This table holds calculated density, lattice parameter a and band gap for 10 crystals of space group P3m1 that contain sulfur. The method is PBEsol+D3(BJ), and the program is SIESTA. The mean atomic mass is read off the formula. It is not an output of the calculations.

```
crystal     density (g/cm³)  a (Å)  mean atomic mass (u)  band gap (eV)
Zn3Cd3Te5S             5.76   4.33                100.29           0.58
Hg3TeS2                7.97   4.26                132.25           0.00
Cd3TeS2                5.43   4.23                 88.16           0.00
Cd2SeS                 5.39   4.18                 83.96           0.74
Cd8SeS7                5.03   4.12                 75.17           0.88
MgCdS2                 3.62   4.04                 50.21           2.13
In4Se3S                5.58   3.94                 91.03           0.45
Zn3TeS2                4.94   3.94                 64.64           0.37
Zn2CdHgS4              5.43   3.93                 71.50           0.80
Al4Se3S                3.41   3.66                 47.11           1.02
```

Split the table: 4 crystals contain tellurium. Their mean band gap is 0.24 eV, against 1.00 eV for the rest. Crystals with a higher mean atomic mass mostly have a smaller band gap. Zn3TeS2 and Cd2SeS are one counterexample. The mean atomic mass of Cd2SeS (83.96 u) is higher than that of Zn3TeS2 (64.64 u), but the band gap of Cd2SeS (0.74 eV) is larger than that of Zn3TeS2 (0.37 eV).